This table summarizes density, band gap and mean nearest-neighbour distance of 12 crystals that contain scandium, as computed at the PBE level with VASP 6.6.1.

```
crystal     structure  density (g/cm³)  band gap (eV)  mean nearest-neighbour distance (Å)
Sc2S3            C2/m              2.9            1.0                               2.5644
MgScB4           Immm              3.2            0.0                               2.0167
Sc3B2N5          C2/m              3.6            0.0                               1.8658
Sc2CN          P4/mmm              4.0            0.0                               2.2969
Sc2Al2Sn       P4/mbm              4.2            0.0                               2.7351
YSc3Al2N6          Pm              4.3            1.0                               2.0429
Sc6InN7          R-3m              4.9            0.3                               2.2653
Sc6AlBiN8        Pmm2              5.4            0.0                               2.2151
La2ScTiO6        I4/m              6.0            0.0                               2.1175
La2ScInO6       Fm-3m              6.3            2.6                               2.2143
Sc2AlIn3N6       Fmmm              6.3            0.7                               2.2063
Sc2Au2Sn       P4/mbm              9.6            0.0                               2.8555
```

Within this table, mean nearest-neighbour distance gives little indication of density.

With PBE, calculated band gaps tend to fall below measured values. Compared with measurements, PBE usually gives slightly larger volumes and therefore slightly lower densities.